# A survey of mean nearest-neighbour distance, density and band gap in crystals of three elements

The table below lists the calculated mean nearest-neighbour distance, density and band gap of 15 crystals of three elements. All values were obtained with r2SCAN+D3(BJ) in VASP.

```
crystal,structure,mean nearest-neighbour distance (Å),density (g/cm³),band gap (eV)
ScB3N4,Imm2,1.5173,2.63,0.000
AlP2N3,P-3m1,1.7956,3.02,0.000
SiGe2C3,P3m1,1.8121,4.98,0.908
B7SbP8,Pmm2,1.8831,2.73,0.000
WMo3S12,P4,2.1543,3.76,1.115
VMo3S8,Pm,2.3812,4.64,0.000
Pt2SnS6,P-31m,2.4088,6.21,1.459
GePb2C,P3m1,2.4217,8.39,0.000
In2SeS,P6_3mc,2.5828,5.04,1.062
Zr2P3I3,Pm,2.6336,5.09,0.000
ZrSnSe4,C2/m,2.6909,5.58,0.000
HgPbSe2,R3m,2.7073,7.19,0.787
Sb4Te3Se3,Pm,2.8451,6.14,0.418
CaMg2Bi2,P-3m1,2.9842,5.68,1.044
BiSbTe3,P2_1/m,3.0178,6.98,0.498
```

A higher density usually goes along with a larger mean nearest-neighbour distance, although the pattern is not strict. The trend fails for GePb2C against CaMg2Bi2: GePb2C leads in density (8.39 g/cm³ against 5.68 g/cm³), but its mean nearest-neighbour distance is smaller (2.4217 Å against 2.9842 Å). The 3 crystals that contain phosphorus have a mean density of 3.61 g/cm³, the others one of 5.60 g/cm³. Similar densities of 4.98 g/cm³ and 5.04 g/cm³ conceal a clear difference in mean nearest-neighbour distance between SiGe2C3 and In2SeS: 1.8121 Å compared with 2.5828 Å. The density ranges from 2.63 g/cm³ for ScB3N4 to 8.39 g/cm³ for GePb2C.